The table lists the maximum shift of a host atom and maximum atomic spin moment of 10 point defects in crystals that contain phosphorus, calculated with PBEsol in the unnamed plane-wave code.

| crystal | crystal structure | defect | max. shift of a host atom (Å) | max. spin moment of an atom (μB) |
|---|---|---|---|---|
| Cr5P4I4 | P3m1 | Cr vacancy (site 1 of 3), cell of 25 atoms | 0.7 | 2.50 |
| Fe3P | I-4 | Fe vacancy (next to 10 Fe and 4 P), cell of 31 atoms | 0.1 | 2.18 |
| FeNiP | P-62m | Fe-on-Ni antisite, cell of 27 atoms | 0.0 | 1.56 |
| MnP | Pnma | P-on-Mn antisite, cell of 32 atoms | 0.3 | 1.41 |
| Li6PBrO5 | F-43m | O interstitial, cell of 53 atoms | 0.2 | 1.30 |
| Al3In5P8 | R3m | In vacancy (site 5 of 5), cell of 47 atoms | 0.4 | 0.30 |
| Al5In2As4P3 | R3m | In vacancy (next to 1 As and 3 P), cell of 41 atoms | 0.4 | 0.28 |
| PH4F | P6_3mc | H vacancy (next to 1 P), cell of 35 atoms | 0.3 | 0.10 |
| Li2PNO2 | Cmc2_1 | N vacancy, cell of 47 atoms | 0.1 | 0.08 |
| AlP | zinc blende | P vacancy, cell of 53 atoms | 0.2 | 0.04 |

The maximum atomic spin moment of the Cr vacancy in Cr5P4I4, 2.50 μB, is the maximum of the set. The minimum, 0.04 μB, belongs to the P vacancy in AlP. Maximum shift of a host atom and maximum atomic spin moment show no systematic correlation here. Mean maximum atomic spin moment: 0.21 μB for the 3 crystals that contain aluminium, 1.30 μB for the rest.